We calculated the refractive indices at 589 nm with excitons of 8 crystals that contain chlorine with G0W0+BSE, using VASP 6.6.1. The results are summarized in the table. The structures used here come from an earlier relaxation with PBEsol. The mean atomic mass in the table follows from the chemical formula alone.

| crystal | mean atomic mass (u) | refractive index at 589 nm, with excitons |
|---|---|---|
| Na2AlH4ClO4 (P4/nmm) | 14.70 | 1.564 |
| Na2BH4ClO4 (P4/nmm) | 13.36 | 1.575 |
| Na2GaH4ClO4 (P4/nmm) | 18.27 | 1.598 |
| Na2ScH4ClO4 (P4/nmm) | 16.20 | 1.635 |
| Na2InH4ClO4 (P4/nmm) | 22.02 | 1.640 |
| Cs2AgBiCl6 (Fm-3m) | 79.54 | 2.108 |
| Cs2AgSbCl6 (Fm-3m) | 70.81 | 2.247 |
| Cs2AgAsCl6 (Fm-3m) | 66.13 | 2.400 |

Crystals with a higher mean atomic mass tend to have a higher refractive index at 589 nm with excitons as well. For Cs2AgBiCl6 and Cs2AgAsCl6, the relation is reversed. The mean atomic mass of Cs2AgBiCl6 is higher (79.54 u against 66.13 u), but its refractive index at 589 nm with excitons is lower (2.108 against 2.400). In the series Cs2AgAsCl6 2.400, Cs2AgSbCl6 2.247, Cs2AgBiCl6 2.108, only one element changes, moving down its group, and the refractive index at 589 nm with excitons falls at each step.